Effective electron mass and formation energy across a set of crystals that contain sulfur

We take 12 crystals that contain sulfur and compare their effective electron mass and formation energy, calculated with r2SCAN+D3(BJ) using GPAW. The formula alone gives the mean atomic mass. It does not depend on the calculations.

| crystal | structure | mean atomic mass (u) | electron mass (mₑ) | formation energy (eV/atom) |
|---|---|---|---|---|
| Sn3Se5S | P31m | 87 | 0.35 | −0.469 |
| Si3GeS8 | I-42m | 34 | 0.59 | −0.690 |
| Mo4TeSe4S3 | P3m1 | 77 | 0.57 | −0.792 |
| W3MoTeSe3S4 | Pm | 95 | 0.58 | −0.761 |
| HfPtS4 | P2/m | 84 | 0.45 | −1.118 |
| Ga3InSe3S | P3m1 | 74 | 0.18 | −0.687 |
| In4Te2SeS | Cm | 103 | 0.11 | −0.552 |
| WMoSe2S2 | Pm | 84 | 0.62 | −0.870 |
| Sb4Te4SeS | Cm | 111 | 0.14 | −0.162 |
| Hf3Se5S | P31m | 107 | 0.51 | −1.619 |
| Zr2PtS6 | P-31m | 63 | 0.99 | −1.340 |
| Sn3Se2S4 | P-1 | 71 | 0.39 | −0.549 |

Crystals with a higher formation energy tend to have a smaller effective electron mass, though not in every case. Compare Si3GeS8 and HfPtS4. The formation energy of Si3GeS8 is higher (−0.690 eV/atom against −1.118 eV/atom), but its effective electron mass is larger (0.59 mₑ against 0.45 mₑ).

Si3GeS8 and Ga3InSe3S match in formation energy, −0.690 eV/atom to −0.687 eV/atom, yet differ clearly in effective electron mass, 0.59 mₑ to 0.18 mₑ. The mean formation energy is −0.567 eV/atom for the 4 crystals that contain tellurium and −0.918 eV/atom for all the others. The highest formation energy belongs to Sb4Te4SeS, at −0.162 eV/atom, and the lowest formation energy to Hf3Se5S, at −1.619 eV/atom.